### Calculated maximum zone-centre phonon frequency without LO shift and Poisson's ratio for crystals of space group I4_1md

For 6 crystals of space group I4_1md, I give the maximum zone-centre phonon frequency without LO shift and Poisson's ratio below. These are calculated values, obtained with PBEsol as implemented in GPAW.

| crystal | max. phonon at Γ, no LO shift (cm⁻¹) | Poisson's ratio |
|---|---|---|
| SiCO4 | 2425 | 0.309 |
| TaAs | 257 | 0.285 |
| TaP | 410 | 0.268 |
| NbP | 391 | 0.269 |
| SnSiO4 | 855 | 0.300 |
| WP | 451 | 0.296 |

I see a tendency for a higher Poisson's ratio to go with a higher maximum zone-centre phonon frequency without LO shift. It is not without exceptions. I note an exception in TaAs and TaP. The Poisson's ratio is 0.285 for TaAs and 0.268 for TaP, and the maximum zone-centre phonon frequency without LO shift is 257 cm⁻¹ and 410 cm⁻¹, so the maximum zone-centre phonon frequency without LO shift of TaAs is lower. Averaged over the 3 crystals that contain phosphorus, the maximum zone-centre phonon frequency without LO shift is 417 cm⁻¹, against 1179 cm⁻¹ for the rest. I find the highest maximum zone-centre phonon frequency without LO shift for SiCO4 (2425 cm⁻¹) and the lowest for TaAs (257 cm⁻¹).